Calculated values: defect formation energy and density of states near the Fermi level of point defects in crystals that contain copper

Here are defect formation energy and density of states near the Fermi level of 10 point defects in crystals that contain copper. Every number comes from a PBEsol calculation in VASP.

| crystal | crystal structure | defect | defect formation energy (eV) | DOS within 0.4 eV of the Fermi level (states/eV per atom) |
|---|---|---|---|---|
| AlCu | C2/m | Cu vacancy (site 3 of 3), cell of 29 atoms | 0.86 | 0.204 |
| Al3CuPt | P3m1 | Al-on-Cu antisite, cell of 30 atoms | 1.39 | 0.251 |
| LaYCu2Sb4 | P4mm | B interstitial, cell of 33 atoms | 2.45 | 0.262 |
| Al4CoCu2Ir | Cmm2 | Co-on-Al antisite (site 2 of 3), cell of 32 atoms | 2.07 | 0.302 |
| AlGaCu | half-Heusler | Ga vacancy, cell of 23 atoms | 1.88 | 0.309 |
| Al7Cu | C2/m | Cu vacancy, cell of 31 atoms | 0.74 | 0.380 |
| TiAl2Cu | P4/mmm | Al-on-Ti antisite, cell of 32 atoms | 0.40 | 0.432 |
| KCu4Se3 | P4/mmm | K vacancy, cell of 31 atoms | 2.23 | 0.520 |
| CuIr | R-3m | Ir vacancy, cell of 31 atoms | 1.96 | 0.976 |
| CoNiCu | P3m1 | Co vacancy, cell of 26 atoms | 1.64 | 1.060 |

Knowing the defect formation energy of a crystal here tells you little about its density of states near the Fermi level. Splitting the table, the 6 crystals that contain aluminium average 0.313 states/eV per atom in density of states near the Fermi level, against 0.705 states/eV per atom for all others.